### Table of band gap and ionisation energy for films that contain phosphorus

Here are 10 films that contain phosphorus with their band gap and ionisation energy. The values come from PBE calculations run in GPAW 26.7.0. All structures come from an earlier relaxation with r2SCAN.

```
crystal,crystal structure,film,band gap (eV),ionisation energy (eV)
Ga3Sb2P(010),Imm2,6.2 Å,0.2,4.714
ZnSiP2(110),I-42d,5.7 Å,0.3,5.476
In3SbP2(010),Imm2,19.3 Å,0.3,4.580
In2SbP(11-20),P3m1,6.7 Å,0.7,4.906
Al2SbP(110),–,"9 Å, P at the surface",0.8,5.068
GaP(110),zinc blende,13.6 Å,1.0,5.273
AlGaIn2P4(010),Cm,10.1 Å,1.2,5.290
Al3AsPN(11-20),P3m1,3.7 Å,1.7,5.348
InP(11-20),wurtzite,4.2 Å,2.1,5.460
AlInP2(100),Pmn2_1,4.0 Å,2.1,5.643
```

Crystals with a larger band gap mostly have a higher ionisation energy as well, though not in every case. Compare GaP(110) and ZnSiP2(110): GaP(110) has a band gap of 1.0 eV and ZnSiP2(110) one of 0.3 eV, so GaP(110) has the larger band gap. Its ionisation energy is lower, though: 5.273 eV for GaP(110), 5.476 eV for ZnSiP2(110). AlInP2(100) has the highest ionisation energy in the table at 5.643 eV, and In3SbP2(010) the lowest at 4.580 eV. Averaged over the 4 crystals that contain antimony, the ionisation energy is 4.817 eV. For the rest it is 5.415 eV.